Crystals with the rock-salt structure: calculated bulk modulus and lattice parameter a

The bulk modulus and lattice parameter a given below for 9 crystals with the rock-salt structure come from calculations with PBEsol in the unnamed plane-wave code. The mean atomic mass needs no calculation, as it follows from the formula alone.

<table>
<tr><th>crystal</th><th>mean atomic mass (u)</th><th>bulk modulus (GPa)</th><th>a (Å)</th></tr>
<tr><td>TaC</td><td>96.48</td><td>344</td><td>4.44</td></tr>
<tr><td>NbN</td><td>53.46</td><td>333</td><td>4.38</td></tr>
<tr><td>ZrN</td><td>52.62</td><td>269</td><td>4.55</td></tr>
<tr><td>LuN</td><td>94.49</td><td>184</td><td>4.70</td></tr>
<tr><td>PrN</td><td>77.46</td><td>146</td><td>4.97</td></tr>
<tr><td>LaN</td><td>76.46</td><td>131</td><td>5.25</td></tr>
<tr><td>ScAs</td><td>59.94</td><td>93</td><td>5.41</td></tr>
<tr><td>LaSe</td><td>108.94</td><td>77</td><td>6.02</td></tr>
<tr><td>LaTe</td><td>133.25</td><td>62</td><td>6.39</td></tr>
</table>

The lattice parameter a and the bulk modulus broadly move in opposite directions: a larger lattice parameter a usually comes with a lower bulk modulus. TaC and NbN run against this tendency. Although the lattice parameter a of TaC is larger, 4.44 Å as against 4.38 Å, its bulk modulus (344 GPa) is higher than that of NbN (333 GPa). The largest lattice parameter a in the table belongs to LaTe, at 6.39 Å, while NbN has the smallest, at 4.38 Å. The 3 crystals that contain lanthanum have a mean lattice parameter a of 5.89 Å, compared with 4.74 Å for the others.